In this exercise we work with 10 films that contain gallium, whose electron affinity, minimum direct gap, mean nearest-neighbour distance and ionisation energy were computed at the PBE level in VASP.

| crystal | crystal structure | film | electron affinity (eV) | minimum direct gap (eV) | mean nearest-neighbour distance (Å) | ionisation energy (eV) |
|---|---|---|---|---|---|---|
| Al3Ga2N5(11-20) | – | 8 Å, Ga at the surface | 3.617 | 2.291 | 1.872 | 5.9 |
| GaInN2(010) | Pmc2_1 | 17.7 Å | 4.691 | 0.414 | 2.010 | 5.1 |
| Ga2PN(11-20) | – | 8 Å, N at the surface | 4.258 | 0.834 | 2.041 | 5.1 |
| Ga4InP5(100) | Imm2 | 4.0 Å | 3.649 | 1.916 | 2.332 | 5.6 |
| AlGaInP3(010) | Imm2 | 6.0 Å | 4.842 | 0.840 | 2.410 | 5.3 |
| GaIn2As2P(100) | Imm2 | 4.2 Å | 3.606 | 1.693 | 2.444 | 5.2 |
| Ga5SbAs4(11-20) | R3m | 4.1 Å | 3.785 | 1.598 | 2.456 | 5.1 |
| Al4Ga2Sb3As3(100) | – | 8 Å, Sb at the surface | 4.031 | 0.888 | 2.500 | 4.6 |
| Ga3Sb2P(110) | – | 13 Å, P at the surface | 4.488 | 0.241 | 2.554 | 4.7 |
| Al2Ga2BiSb2As(11-20) | – | 9 Å, As at the surface | 4.021 | 0.679 | 2.608 | 4.7 |

As a rule, though not without exceptions, a larger electron affinity goes with a smaller minimum direct gap in this table. AlGaInP3(010) runs against this trend. Its electron affinity is larger than that of Ga3Sb2P(110) (4.842 eV against 4.488 eV), yet its minimum direct gap is larger (0.840 eV against 0.241 eV). Reading down the column, Al3Ga2N5(11-20) has the largest minimum direct gap, 2.291 eV, and Ga3Sb2P(110) the smallest, 0.241 eV.